### The maximum atomic spin moment and gap between filled and empty levels of gold-doped crystals that contain oxygen, as calculated

Below are the maximum atomic spin moment and gap between filled and empty levels of 9 gold-doped crystals that contain oxygen, all calculated with HSE06 in VASP. These calculations start from structures that had already been relaxed with r2SCAN.

```
crystal    crystal structure                      defect  max. spin moment of an atom (μB)  gap between filled and empty levels (eV)
Ba6Ni5O15                R32  Au-doped, cell of 26 atoms                             1.691                                       1.7
Al2O3                   R-3c  Au-doped, cell of 40 atoms                             0.932                                       2.5
AlCuO2                  R-3m  Au-doped, cell of 28 atoms                             0.854                                       1.7
WO3                   P4/ncc  Au-doped, cell of 32 atoms                             0.739                                       1.6
ZnGeO3                   R-3  Au-doped, cell of 40 atoms                             0.608                                       1.5
BeTeO4                   I-4  Au-doped, cell of 30 atoms                             0.558                                       1.9
Mg2Sn3O8              P6_3mc  Au-doped, cell of 26 atoms                             0.550                                       0.0
MgO                rock salt  Au-doped, cell of 32 atoms                             0.541                                       2.2
SiO2                  rutile  Au-doped, cell of 48 atoms                             0.476                                       2.3
```

The largest maximum atomic spin moment belongs to Au-doped Ba6Ni5O15 (1.691 μB), while Au-doped SiO2 has the smallest (0.476 μB). The gap between filled and empty levels and the maximum atomic spin moment don't seem to be related in any clear way here.